**Table of mean nearest-neighbour distance, work function and density of states near the Fermi level for films with (0001) faces**

The table below lists the mean nearest-neighbour distance, work function and density of states near the Fermi level of 8 films with (0001) faces. All values were calculated with PW91 in SIESTA 5.4.2.

| crystal | crystal structure | film | mean nearest-neighbour distance (Å) | work function (eV) | DOS within 0.2 eV of the Fermi level (states/eV per atom) |
|---|---|---|---|---|---|
| Al3Ni2(0001) | P-3m1 | 14.7 Å | 2.45 | 4.1 | 0.3 |
| Ag(0001) | hcp | 19.1 Å | 2.94 | 4.4 | 0.3 |
| GaCu3(0001) | P6_3/mmc | 6.4 Å | 2.61 | 4.7 | 0.4 |
| NiPdRe6(0001) | – | 9 Å, Pd at the surface | 2.61 | 5.1 | 0.6 |
| NiPtRe6(0001) | – | 9 Å, Pt at the surface | 2.62 | 5.1 | 0.6 |
| NiRe3(0001) | – | 9 Å, Ni at the surface | 2.60 | 5.0 | 0.7 |
| CoNiRe6(0001) | – | 9 Å, Co at the surface | 2.60 | 4.9 | 1.0 |
| Pd(0001) | hcp | 6.8 Å | 2.77 | 5.3 | 2.4 |

The density of states near the Fermi level mostly follows the work function, so that a larger work function tends to come with a higher density of states near the Fermi level. One exception is NiPdRe6(0001) compared with CoNiRe6(0001): its work function is larger, 5.1 eV against 4.9 eV, but its density of states near the Fermi level of 0.6 states/eV per atom is lower than the 1.0 states/eV per atom of CoNiRe6(0001).